# Density of states near the Fermi level and formation energy across crystals of space group C2/m that contain silver

For 13 crystals of space group C2/m that contain silver, density of states near the Fermi level and formation energy were calculated with PBE using VASP. The results are tabulated below.

<table>
<tr><th>crystal</th><th>DOS within 0.2 eV of the Fermi level (states/eV per atom)</th><th>formation energy (eV/atom)</th></tr>
<tr><td>Ni5Ag2</td><td>1.4</td><td>0.1948</td></tr>
<tr><td>CoCu2Ag</td><td>0.9</td><td>0.2520</td></tr>
<tr><td>InAgSb2</td><td>0.5</td><td>0.1309</td></tr>
<tr><td>In2Ag3Bi2</td><td>0.4</td><td>0.0837</td></tr>
<tr><td>Ag3AuSn4</td><td>0.4</td><td>-0.0366</td></tr>
<tr><td>CsYAg8</td><td>0.4</td><td>0.0323</td></tr>
<tr><td>In2Ag3Sn2</td><td>0.4</td><td>0.0313</td></tr>
<tr><td>MgAg2SnSe4</td><td>0.3</td><td>-0.4384</td></tr>
<tr><td>KYAg8</td><td>0.3</td><td>-0.0050</td></tr>
<tr><td>RbYAg8</td><td>0.3</td><td>0.0181</td></tr>
<tr><td>Al2CuAg2</td><td>0.3</td><td>-0.0618</td></tr>
<tr><td>Ag2SnPbS4</td><td>0.2</td><td>-0.2461</td></tr>
<tr><td>LuMnAg2O4</td><td>0.1</td><td>-1.7188</td></tr>
</table>

A higher density of states near the Fermi level generally goes with a higher formation energy in this set. Ag3AuSn4 departs from this. Its density of states near the Fermi level is higher than that of RbYAg8 (0.4 states/eV per atom against 0.3 states/eV per atom), yet its formation energy is lower (-0.0366 eV/atom against 0.0181 eV/atom). CoCu2Ag has the highest formation energy in the table, 0.2520 eV/atom. The lowest formation energy, -1.7188 eV/atom, belongs to LuMnAg2O4. Down the group, the formation energy grows steadily: KYAg8 -0.0050 eV/atom, RbYAg8 0.0181 eV/atom, CsYAg8 0.0323 eV/atom.